Calculated volume per atom and density for crystals that contain indium

The table lists the volume per atom and density of 13 crystals that contain indium. I calculated all values with PBEsol in VASP.

\begin{tabular}{lrr}
\hline
crystal & volume per atom (Å³) & density (g/cm³) \\
\hline
La3GaIn2Pt3 (Amm2) & 22.486 & 10.7 \\
InCu2BO4 (I-4) & 10.575 & 6.2 \\
Sc2AlInO6 (R3) & 10.998 & 4.9 \\
AlIn3AsP3 (Amm2) & 24.658 & 4.5 \\
AlGaInN3 (Cmc2\_1) & 12.297 & 5.7 \\
GaIn5As3P3 (Cm) & 25.833 & 5.2 \\
AlIn5Sb6 (P3m1) & 33.736 & 5.5 \\
ScGaIn2O6 (P-3m1) & 12.190 & 6.0 \\
InNi3Pd3Sn (Pmm2) & 15.355 & 9.9 \\
In7Pd3 (Im-3m) & 21.001 & 8.9 \\
ScInB4N6 (P3m1) & 8.480 & 4.7 \\
MgIn2SnAs4 (I-42m) & 27.884 & 5.0 \\
ScInCdO4 (R3m) & 13.713 & 5.8 \\
\hline
\end{tabular}

The volume per atom does not follow the density in any clear way here. To get the density in g/cm³, divide the mean atomic mass (in u) by the volume per atom (in Å³) and multiply by 1.6605. The volume per atom is largest for AlIn5Sb6 (33.736 Å³) and smallest for ScInB4N6 (8.480 Å³). For the crystals that contain scandium, 4 in all, the mean volume per atom comes to 11.345 Å³, against 21.536 Å³ for the remaining ones.